For 7 crystals of space group P4/mmm I calculated the minimum direct gaps with G0W0@LDA, using ABINIT 10.8.3. The results are in the table below. Before these calculations, the structures had been relaxed with r2SCAN. Mean atomic masses are not from the calculations but from the formulas.

```json
[
  {"crystal": "CsPbI2Br", "mean atomic mass (u)": 134.76, "minimum direct gap (eV)": 2.3},
  {"crystal": "CsSnI2Br", "mean atomic mass (u)": 117.06, "minimum direct gap (eV)": 0.9},
  {"crystal": "CsPbBr2Cl", "mean atomic mass (u)": 107.07, "minimum direct gap (eV)": 2.8},
  {"crystal": "HfSnO4", "mean atomic mass (u)": 60.20, "minimum direct gap (eV)": 2.2},
  {"crystal": "SrMgS2", "mean atomic mass (u)": 44.01, "minimum direct gap (eV)": 2.9},
  {"crystal": "CaMgS2", "mean atomic mass (u)": 32.13, "minimum direct gap (eV)": 3.6},
  {"crystal": "RbN3", "mean atomic mass (u)": 31.87, "minimum direct gap (eV)": 6.7}
]
```

As a rule, the larger the minimum direct gap, the lower the mean atomic mass, although the trend is not strict. CsPbI2Br does not fit the trend. Compared with CsSnI2Br, its minimum direct gap is larger (2.3 eV against 0.9 eV), while its mean atomic mass is higher (134.76 u against 117.06 u). The largest minimum direct gap in the table belongs to RbN3 (6.7 eV), the smallest to CsSnI2Br (0.9 eV). Averaged over the 3 crystals that contain bromine, the minimum direct gap is 2.0 eV, against 3.9 eV for the rest.